Calculation results for point defects in crystals that contain zinc, density of states near the Fermi level, distance to the site's neighbours and change in volume per atom

This table holds calculated density of states near the Fermi level, distance to the site's neighbours and change in volume per atom for 10 point defects in crystals that contain zinc. The method was r2SCAN, run in VASP.

```
crystal     crystal structure                      defect  DOS within 0.4 eV of the Fermi level (states/eV per atom)  mean distance to neighbours (Å)  change in volume (%)
HfZn2             cubic Laves                    6.25% Ta                                                       0.86                             3.01                  -0.5
ZnSnAs2                   R3m   C-doped, cell of 28 atoms                                                       0.16                             2.04                  -3.9
ZnCu                CsCl type  Li-doped, cell of 32 atoms                                                       0.25                             2.54                  -0.2
ZnPd6Pb                P4/mmm  Cd-doped, cell of 32 atoms                                                       0.79                             2.83                  -0.8
ZnCuTeS                   R3m                      25% Sb                                                       0.41                             2.64                   5.8
Ba3ZnRu2O9              P-3m1  Rh-doped, cell of 30 atoms                                                       0.62                             2.00                   0.2
Na6ZnSn2                 C2/m                      25% Sb                                                       0.20                             2.62                  -0.8
MgZn2                P6_3/mmc                    8.33% Li                                                       0.23                             3.02                  -0.5
Y2Zn17                   R-3m                    5.88% Ni                                                       0.34                             2.77                  -1.4
ZnCuO2                    R3m                      25% In                                                       0.46                             2.06                   4.9
```

The distance to the site's neighbours ranges from 2.00 Å for Rh-doped Ba3ZnRu2O9 to 3.02 Å for MgZn2 with 8.33% Li. The density of states near the Fermi level and the distance to the site's neighbours are not clearly related here.